## Progress table: minimum direct gap and surface energy of films that contain sulfur

Below are the minimum direct gap and surface energy for 11 films that contain sulfur. I obtained every value from AM05 calculations run in SIESTA.

| crystal | crystal structure | film | minimum direct gap (eV) | surface energy (J/m²) |
|---|---|---|---|---|
| MgS(001) | rock salt | 15.5 Å | 2.971 | 0.50 |
| Na4SeS(101) | P4/mmm | 3.8 Å | 2.566 | 0.25 |
| Zn3Cd2S5(11-20) | R3m | 5.9 Å | 2.533 | 0.44 |
| Cd2SeS(11-20) | P3m1 | 4.2 Å | 2.521 | 0.26 |
| KYS2(11-20) | R-3m | 8.1 Å | 2.448 | 0.67 |
| ZnHgS2(11-20) | R3m | 4.0 Å | 2.315 | 0.29 |
| Zn5TeSe2S2(100) | I-4m2 | 4.0 Å | 2.279 | 0.35 |
| ZnCd2SeS2(11-20) | P3m1 | 6.2 Å | 2.046 | 0.45 |
| Cd3TeSeS(010) | Cm | 6.5 Å | 1.749 | 0.32 |
| Hg2TeS(11-20) | R3m | 8.8 Å | 0.987 | 0.16 |
| NaBiSeS(11-20) | R3m | 6.1 Å | 0.699 | 0.64 |

The minimum direct gap ranges from 0.699 eV for NaBiSeS(11-20) to 2.971 eV for MgS(001). I see no clear relation between minimum direct gap and surface energy in this table.